Crystals that contain sulfur: mean nearest-neighbour distance and density

For 16 crystals that contain sulfur, we calculated the mean nearest-neighbour distance and density with MACE-MPA-0 as implemented in MACE. The column for mean atomic mass is derived from the formula, not from the calculations.

| crystal | structure | mean nearest-neighbour distance (Å) | mean atomic mass (u) | density (g/cm³) |
|---|---|---|---|---|
| Na2MgS2 | P-4m2 | 2.6651 | 26.9 | 1.74 |
| Cu2H2SO | Pm | 1.4815 | 29.5 | 4.10 |
| NiS2 | Pa-3 | 2.1678 | 40.9 | 4.61 |
| HfTi3S4O4 | Cmmm | 2.1406 | 42.9 | 4.67 |
| Y4MgZnS8 | F-43m | 2.5401 | 50.1 | 3.40 |
| MgCd3S4 | R3m | 2.5328 | 61.2 | 3.99 |
| HfMoS5 | I4mm | 2.3083 | 62.1 | 2.87 |
| CsCoCuS2 | I-4m2 | 2.5748 | 63.9 | 4.92 |
| Ga2Ag2SeS3 | P1 | 2.3612 | 66.3 | 4.67 |
| Ag2SnBiAsS6 | P312 | 2.6783 | 73.7 | 5.44 |
| CuBiSCl2 | Cmcm | 2.5604 | 75.1 | 5.46 |
| HfS2 | fluorite | 2.7001 | 80.9 | 6.65 |
| Cd4PbS5 | C2/m | 2.7408 | 81.7 | 6.17 |
| Ag2S | Cmce | 2.5913 | 82.6 | 7.07 |
| Cd3Se2S | Cmc2_1 | 2.6377 | 87.9 | 5.05 |
| Hf9W4S | P6_3/mmc | 2.7284 | 169.6 | 14.17 |

The largest mean nearest-neighbour distance in the table belongs to Cd4PbS5, at 2.7408 Å, and the smallest mean nearest-neighbour distance to Cu2H2SO, at 1.4815 Å. In most cases, the crystals with the larger mean nearest-neighbour distance also have the higher mean atomic mass. A departure from this pattern appears for Na2MgS2 and Ga2Ag2SeS3. The mean nearest-neighbour distance is larger for Na2MgS2 (2.6651 Å) than for Ga2Ag2SeS3 (2.3612 Å), yet the mean atomic mass is lower for Na2MgS2 (26.9 u) than for Ga2Ag2SeS3 (66.3 u). With mean nearest-neighbour distance values of 2.7001 Å and 2.7284 Å, HfS2 and Hf9W4S are close in mean nearest-neighbour distance. Their mean atomic mass values, 80.9 u and 169.6 u, are clearly apart.